### Results for crystals that contain zinc: maximum zone-centre phonon frequency without LO shift, density, minimum optical phonon frequency and volume per atom

Here are the maximum zone-centre phonon frequency without LO shift, density, minimum optical phonon frequency and volume per atom I got for 9 crystals that contain zinc. All values were calculated in UPET with PET-OMAD-S.

| crystal | structure | max. phonon at Γ, no LO shift (cm⁻¹) | density (g/cm³) | min. optical phonon at Γ (cm⁻¹) | volume per atom (Å³) |
|---|---|---|---|---|---|
| Mg3ZnTeSe2S | Amm2 | 315.5 | 3.67 | 36 | 25.8 |
| ZnS | P6_3mc | 335.8 | 4.21 | 56 | 19.2 |
| LiZnSb | P4/nmm | 262.3 | 5.31 | -54 | 20.2 |
| ZnPbAsP | I2_12_12_1 | 319.7 | 6.33 | 41 | 24.8 |
| ZnHgSeS | P3m1 | 309.5 | 6.59 | 22 | 23.7 |
| LiZnCu2 | Heusler | 427.8 | 6.87 | 131 | 12.1 |
| CaZnW2O8 | P2 | 883.9 | 6.97 | 65 | 11.9 |
| ZrZnCu2 | Heusler | 224.1 | 8.21 | 134 | 14.3 |
| Zn2PdPt | Pmmm | 204.7 | 12.98 | 92 | 13.8 |

The volume per atom and the density tended to move in opposite directions: where the volume per atom was larger, the density was mostly lower. One exception was ZnPbAsP: its volume per atom was larger than that of ZnS (24.8 Å³ against 19.2 Å³), yet its density was higher (6.33 g/cm³ against 4.21 g/cm³). Although the volume per atom was larger for ZnPbAsP, its density was higher than that of ZnS. The mean atomic mass explained this: 94.6 u for ZnPbAsP compared with 48.7 u for ZnS. Since density is that mass over the volume per atom, the heavier atoms outweighed the extra volume. The comparison of ZrZnCu2 with LiZnCu2 was one more case that did not follow the trend. The volume per atom was larger for ZrZnCu2, at 14.3 Å³ compared with 12.1 Å³ for LiZnCu2, yet the density of ZrZnCu2 was higher, at 8.21 g/cm³ compared with 6.87 g/cm³. Density is the mean atomic mass over the volume per atom. For ZrZnCu2 the mean mass was 70.9 u, against 49.9 u for LiZnCu2, which was enough to make ZrZnCu2 the denser crystal even with its larger volume per atom. In terms of density, Zn2PdPt was at the top with 12.98 g/cm³ and Mg3ZnTeSe2S at the bottom with 3.67 g/cm³. For the 3 crystals that contain sulfur, the density averaged 4.82 g/cm³, compared with 7.78 g/cm³ for the remaining ones.

The table of phonon frequencies used negative values to mark imaginary frequencies. A structure with one of these was not stable as it stood.